# Table of static permittivity and refractive index: crystals of three elements

For this table we calculated the static permittivity and refractive index of 14 crystals of three elements, using PBE as implemented in VASP 6.6.1.

| crystal | structure | static relative permittivity | long-wavelength refractive index |
|---|---|---|---|
| Mg2TeSe | P-4m2 | 7.8 | 2.27 |
| TiSiO4 | Pmc2_1 | 5.3 | 1.64 |
| CaCrO4 | I4_1/amd | 9.0 | 1.88 |
| MgSnO3 | C2/m | 12.9 | 1.96 |
| ZrCoBi | half-Heusler | 30.6 | 4.57 |
| RbZnF3 | cubic perovskite | 8.9 | 1.57 |
| ScGaN2 | C2/m | 132.0 | 3.13 |
| Zn2CdS3 | Imm2 | 9.8 | 2.46 |
| MgCdTe2 | P-4m2 | 9.8 | 2.62 |
| KZnF3 | cubic perovskite | 10.2 | 1.53 |
| YInN2 | R-3m | 40.7 | 2.99 |
| BiSeCl | Pnma | 21.1 | 2.47 |
| Ba2NF | P-3m1 | 25.7 | 2.39 |
| ZnBeO2 | P3m1 | 10.3 | 1.96 |

As a rule of thumb for this set, the higher the static permittivity, the higher the refractive index, with some exceptions. The trend does not hold for KZnF3 and Mg2TeSe. KZnF3 has a higher static permittivity than Mg2TeSe (10.2 and 7.8). Its refractive index of 1.53 is still lower than the 2.27 of Mg2TeSe. Of the crystals in the table, 3 contain nitrogen. Their mean static permittivity is 66.1, while the rest average 12.3.